**Screening of crystals of three elements by volume per atom and maximum atomic spin moment**

Here are 8 crystals of three elements with their volume per atom and maximum atomic spin moment. Every value was computed with PBE+U, and the runs were done in VASP 6.6.1.

| crystal | structure | volume per atom (Å³) | max. spin moment of an atom (μB) |
|---|---|---|---|
| GdIn4Rh | Pmma | 23.21 | 7.0 |
| BaGdBr5 | C2/c | 31.57 | 6.9 |
| EuB2S4 | P2_1/c | 19.08 | 6.7 |
| Co4Bi2O9 | Pbam | 12.60 | 2.9 |
| K3CoF5 | I4/mcm | 18.05 | 2.7 |
| ZnCo5O8 | F-43m | 9.64 | 2.6 |
| MgV2F8 | I4/mmm | 11.09 | 1.9 |
| V5In3O14 | P31m | 16.43 | 0.0 |

The largest maximum atomic spin moment belongs to GdIn4Rh and the smallest maximum atomic spin moment to V5In3O14, with 7.0 μB and 0.0 μB respectively. Crystals with a larger volume per atom mostly have a larger maximum atomic spin moment as well, though the trend is not strict. An exception to this trend shows up with V5In3O14 and ZnCo5O8. Although V5In3O14 has the larger volume per atom of the two (16.43 Å³ against 9.64 Å³), its maximum atomic spin moment is smaller, at 0.0 μB against 2.6 μB. Of all the crystals, 3 contain oxygen. Their mean maximum atomic spin moment is 1.8 μB, against 5.0 μB for the remaining ones.